Table of defect formation energy and gap between filled and empty levels for point defects in crystals that contain zirconium

The table lists the defect formation energy and gap between filled and empty levels of 9 point defects in crystals that contain zirconium, calculated with PBEsol in VASP.

| crystal | crystal structure | defect | defect formation energy (eV) | gap between filled and empty levels (eV) |
|---|---|---|---|---|
| ZrTi3O8 | Cm | Zr-on-Ti antisite (site 2 of 3), cell of 36 atoms | −1.00 | 2.40 |
| ZrTiO4 | I-4m2 | Zr-on-Ti antisite, −1% biaxial strain in the (001) plane, cell of 30 atoms | −0.95 | 2.60 |
| ZrCoSb | half-Heusler | H interstitial, cell of 25 atoms | 0.97 | 0.00 |
| ZrHfSe4 | I-4m2 | Se vacancy (next to 1 Hf and 2 Zr), cell of 29 atoms | 2.31 | 0.00 |
| ZrSi3Ge2N8 | Pm | N vacancy (site 7 of 8), cell of 41 atoms | 3.59 | 0.00 |
| ThZrTiO6 | Cm | Ti-on-Th antisite, cell of 36 atoms | 4.03 | 3.16 |
| BaZr2PbO6 | Amm2 | O vacancy (site 3 of 4), cell of 29 atoms | 4.91 | 1.48 |
| ZrCoBi | half-Heusler | Bi vacancy, cell of 23 atoms | 5.00 | 0.00 |
| ZrHf3O8 | P-4m2 | Zr vacancy, cell of 47 atoms | 16.54 | 0.13 |

At 16.54 eV, the defect formation energy of the Zr vacancy in ZrHf3O8 is the highest in the table. At −1.00 eV, that of the Zr-on-Ti antisite in ZrTi3O8 is the lowest. In this table, defect formation energy and gap between filled and empty levels show no clear relation. The mean defect formation energy is 0.69 eV among the 3 crystals that contain titanium and 5.55 eV among the rest. The defect formation energy hardly differs between the O vacancy in BaZr2PbO6 (4.91 eV) and the Bi vacancy in ZrCoBi (5.00 eV), while the gap between filled and empty levels does (1.48 eV against 0.00 eV).

Only neutral defects are considered, and atoms added or removed are exchanged with the pure elements.